In VASP 6.6.1, we ran r2SCAN+rVV10 calculations on 12 crystals that contain bismuth. The table holds the resulting densities of states near the Fermi level. The crystal structures were relaxed beforehand with PBE+D3(BJ), a different method from the one used for these calculations. The mean atomic mass follows from the formula of each crystal, so it is not a calculated result.

| crystal | structure | mean atomic mass (u) | DOS within 0.2 eV of the Fermi level (states/eV per atom) |
|---|---|---|---|
| VBiAs2Cl2 | Pm | 80.11 | 0.22 |
| SnPbBi2 | R3m | 185.97 | 0.28 |
| TaBiC2 | P3m1 | 103.49 | 0.35 |
| NbBiP2I2 | P2/m | 102.94 | 0.43 |
| ScTaBi2Cl2 | P2/m | 119.13 | 0.43 |
| VBiC2 | P3m1 | 70.99 | 0.46 |
| BiSbAs2Cl2 | P-6m2 | 91.91 | 0.48 |
| TaBiAs2Cl2 | P-6m2 | 101.78 | 0.49 |
| ScIn2BiP2 | P-6m2 | 90.92 | 0.56 |
| NbBiBr | P3m1 | 127.26 | 0.59 |
| WBiBr | P-6m2 | 157.57 | 0.66 |
| NbBiSe4 | P-6m2 | 102.96 | 0.81 |

For these crystals, knowing the density of states near the Fermi level tells you little about the mean atomic mass. If you split the table into the 3 crystals that contain niobium and the rest, the mean density of states near the Fermi level is 0.61 states/eV per atom for the first group and 0.44 states/eV per atom for the second.